### Calculated lattice parameter b, minimum optical phonon frequency and lattice parameter a for crystals of space group Pmmm that contain hydrogen

With MACE-MPA-0 in MACE 0.3.16, the lattice parameter b, minimum optical phonon frequency and lattice parameter a were calculated for 7 crystals of space group Pmmm that contain hydrogen. The results are listed in the table.

| crystal | b (Å) | min. optical phonon at Γ (cm⁻¹) | a (Å) |
|---|---|---|---|
| RbMgHBr2 | 4.105 | 69.41 | 3.86 |
| KMgHBr2 | 4.012 | 66.66 | 3.81 |
| NaCdHBr2 | 3.876 | 36.68 | 3.76 |
| NaMgHBr2 | 3.816 | 56.45 | 3.71 |
| MgAgHBr2 | 3.762 | -39.28 | 3.62 |
| ScCrH2 | 3.172 | 139.84 | 2.99 |
| ScNbH2 | 2.993 | 122.99 | 3.04 |

On the whole, the lattice parameter a is larger in crystals whose lattice parameter b is larger. The trend is not without exceptions. ScCrH2 is an exception. Its lattice parameter b is larger than that of ScNbH2 (3.172 Å against 2.993 Å). Yet its lattice parameter a, 2.99 Å, is smaller than that of ScNbH2, 3.04 Å. The lattice parameter b ranges from 2.993 Å for ScNbH2 to 4.105 Å for RbMgHBr2. By convention, an imaginary phonon frequency is written here as a negative number. Any structure with such a frequency is taken to be unstable in this form.